Formation energy and band gap across crystals that contain cadmium

For this table we took 15 crystals that contain cadmium and ran r2SCAN calculations in VASP 6.6.1 to get their formation energy and band gap. The mean atomic mass in the table was not a calculated result. It followed directly from the formula.

```
crystal          structure  formation energy (eV/atom)  mean atomic mass (u)  band gap (eV)
CdPb3           Cu3Au type                       0.044                 183.5          0.000
Cd5HgTe6              C2/m                      −0.350                 127.4          0.000
CdCu2PbTe4           I-42m                      −0.241                 119.6          0.000
CdAg             CsCl type                      −0.058                 110.1          0.000
AlCd2AgTe4            Amm2                      −0.470                 108.8          0.627
CdPbAsP                 Cc                      −0.025                 106.4          0.000
Cs2Cd2Br5Cl         I4/mmm                      −1.611                  92.6          1.512
Mg3ZnCd4Te5Se3          Pm                      −0.828                  91.4          1.429
Cd2GeSnAs4            Aem2                      −0.137                  89.5          0.000
CdSnAsP                R3m                      −0.137                  84.3          0.000
Cd2Ge2I3N3              R3                       0.151                  79.3          0.000
CaCd             CsCl type                      −0.380                  76.2          0.000
Cd3SnS4              Pm-3m                      −0.621                  73.0          0.000
CaCdSn6S8            P-42m                      −0.421                  70.1          0.410
MgCdO2                  Pm                      −1.996                  42.2          1.076
```

For formation energy, the range ran from −1.996 eV/atom for MgCdO2 up to 0.151 eV/atom for Cd2Ge2I3N3. We saw band gap run against formation energy in the main, so that a higher formation energy usually went with a smaller band gap. Take CaCdSn6S8 and Cd3SnS4. CaCdSn6S8 had a higher formation energy (−0.421 eV/atom vs. −0.621 eV/atom) but a larger band gap (0.410 eV vs. 0.000 eV), which went against the trend.